Point defects in crystals that contain tin compared by change in volume per atom and distance to the site's neighbours

For 8 point defects in crystals that contain tin, the change in volume per atom and distance to the site's neighbours were computed with r2SCAN+D3(BJ), using the unnamed code. The results are given in the table.

```
crystal,crystal structure,defect,change in volume (%),mean distance to neighbours (Å)
SnO,P4/nmm,5% N,-1.47,2.1593
SnC,P6_3mc,"N-doped, cell of 36 atoms",0.11,2.1970
SnO2,rutile,12.5% Na,2.91,2.2275
Al2Ga2SnO8,C2/m,4.17% Cl,4.77,2.4184
TiSn2Se6,P-3m1,"P-doped, cell of 36 atoms",-0.57,2.6019
SnSeS,P3m1,"P-doped, cell of 27 atoms",-2.25,2.6059
TiSnSeS3,P3m1,"Zr-doped, cell of 36 atoms",1.28,2.6115
TiSnSe3S,Pm,12.5% Sc,0.31,2.6665
```

Of all the crystals listed, Al2Ga2SnO8 with 4.17% Cl has the largest change in volume per atom, at 4.77 %. The smallest value belongs to P-doped SnSeS, at -2.25 %. The distance to the site's neighbours and the change in volume per atom do not appear to be related in any clear way for these crystals. The mean change in volume per atom is 2.07 % for the 3 crystals that contain oxygen and -0.22 % for all others.